Band gaps for a set of crystals that contain silicon

For 16 crystals that contain silicon, the band gaps were calculated with VASP 6.6.1 at the PBEsol0 level and are given in the table. The crystal structures had been relaxed with r2SCAN before these calculations. Unlike the other columns, the mean atomic mass is not calculated but taken from the formula.

| crystal | structure | band gap (eV) | mean atomic mass (u) |
|---|---|---|---|
| SiPbO4 | I4_1md | 2.9 | 49.88 |
| SnSiO3 | P2/c | 4.1 | 38.96 |
| SnSiO4 | P312 | 4.5 | 35.13 |
| Si3PbO8 | Immm | 4.5 | 34.95 |
| ZnSiO3 | Pbcm | 6.1 | 28.29 |
| Si3SnO8 | Cmmm | 6.2 | 27.58 |
| TiSiC2 | P3m1 | 2.3 | 24.99 |
| Si3GeO8 | Cmmm | 6.9 | 23.74 |
| TiSiO4 | P2 | 6.0 | 23.32 |
| Mg3FeSi2O8 | Pmc2_1 | 4.3 | 22.35 |
| TiSi3O8 | Cmmm | 4.3 | 21.68 |
| MgSiO3 | P2_1/c | 7.4 | 20.08 |
| SiO2 | C222_1 | 8.2 | 20.03 |
| SiO2 | I-42d | 8.5 | 20.03 |
| SiO2 | P3_221 | 8.4 | 20.03 |
| SiO2 | rutile | 8.4 | 20.03 |

A higher mean atomic mass usually goes together with a smaller band gap in this table. The trend is broken by Si3SnO8 and TiSi3O8. With 27.58 u, Si3SnO8 has a higher mean atomic mass than TiSi3O8 with 21.68 u, but the band gap of Si3SnO8 (6.2 eV) is larger than that of TiSi3O8 (4.3 eV). ZnSiO3 and Mg3FeSi2O8 also deviate from the trend: ZnSiO3 has the higher mean atomic mass (28.29 u against 22.35 u), but its band gap is larger (6.1 eV against 4.3 eV). Separating the 3 crystals that contain titanium from the others gives mean band gaps of 4.2 eV and 6.2 eV, respectively. The band gap is largest for SiO2 (I-42d) (8.5 eV) and smallest for TiSiC2 (2.3 eV).